**Results for maximum atomic spin moments of crystals that contain boron**

The table lists the maximum atomic spin moments of 11 crystals that contain boron, as calculated with WC in FLEUR. The structures used here had been relaxed beforehand with PBEsol. It should be kept in mind that the mean atomic mass is given by the formula alone.

```
crystal,structure,max. spin moment of an atom (μB),mean atomic mass (u)
CoPdB,Fmmm,0.958,58.7
FeMoB2,Pmc2_1,1.356,43.4
Zr2MnMoB8,Pmmm,2.746,35.0
CoPtB,Fmmm,1.071,88.3
NdRh3B,Pm-3m,2.929,92.8
CoNiB,Fmmm,0.000,42.8
GaFe3B,Pm-3m,1.420,49.6
EuB6,Pm-3m,6.580,31.0
FeB,Pnma,1.168,33.3
CrFeB2,Pmc2_1,1.397,32.4
Fe2CoNiB4,Pm,0.677,34.1
```

The maximum atomic spin moment ranges from 0.000 μB for CoNiB to 6.580 μB for EuB6. No consistent trend of the maximum atomic spin moment with the mean atomic mass could be identified in the table. The 4 crystals that contain cobalt have a mean maximum atomic spin moment of 0.676 μB. For the others, the mean is 2.514 μB. The maximum atomic spin moment is seen to rise at every step of the series CoNiB 0.000 μB, CoPdB 0.958 μB, CoPtB 1.071 μB, in which a single element is replaced by the next one down its group.